**Sulfur-doped crystals: change in volume per atom and distance to the site's neighbours**

What follows is a table of change in volume per atom and distance to the site's neighbours for 17 sulfur-doped crystals, computed with GFN1-xTB in tblite.

| crystal | crystal structure | defect | change in volume (%) | mean distance to neighbours (Å) |
|---|---|---|---|---|
| InP | rock salt | S-doped, cell of 32 atoms | −0.20 | 2.73 |
| In6SbAs2P3 | P31m | S-doped, cell of 36 atoms | 0.40 | 2.61 |
| In6AsP5 | Cm | S-doped, cell of 24 atoms | 0.86 | 2.61 |
| AlIn2P3 | P3m1 | S-doped, cell of 24 atoms | 0.55 | 2.56 |
| Ga5InAs3P3 | Pm | S-doped, cell of 24 atoms | 1.26 | 2.54 |
| Al3InAs2P2 | Pm | S-doped, +2.4% biaxial strain in the (001) plane, cell of 32 atoms | −0.48 | 2.50 |
| Al3Ga3AsP5 | Pmm2 | S-doped, cell of 24 atoms | 1.41 | 2.46 |
| Al5As2P3 | R3m | S-doped, cell of 40 atoms | 1.22 | 2.43 |
| W3MoSe8 | Pmm2 | S-doped, cell of 24 atoms | −0.71 | 2.42 |
| Al4GaAs5 | R3m | S-doped, cell of 30 atoms | 1.16 | 2.37 |
| Ti4C3N | Pm-3m | S-doped, cell of 32 atoms | 3.36 | 2.33 |
| Ti2O | CdI2 type | S-doped, cell of 27 atoms | 3.74 | 2.31 |
| CuCl | zinc blende | S-doped, cell of 32 atoms | −0.44 | 2.27 |
| BeTe | zinc blende | S-doped, cell of 54 atoms | −1.17 | 2.22 |
| Si5GeN8 | Cc | S-doped, cell of 28 atoms | 4.75 | 2.18 |
| BeSe | zinc blende | S-doped, cell of 54 atoms | −0.59 | 2.15 |
| BN | wurtzite | S-doped, cell of 36 atoms | 4.66 | 1.77 |

The distance to the site's neighbours ranges from 1.77 Å for S-doped BN up to 2.73 Å for S-doped InP. In this table the distance to the site's neighbours and the change in volume per atom show no clear relation to each other. The distance to the site's neighbours is almost identical for S-doped Si5GeN8 and S-doped BeSe, at 2.18 Å and 2.15 Å. Their change in volume per atom is not: 4.75 % for S-doped Si5GeN8 and −0.59 % for S-doped BeSe.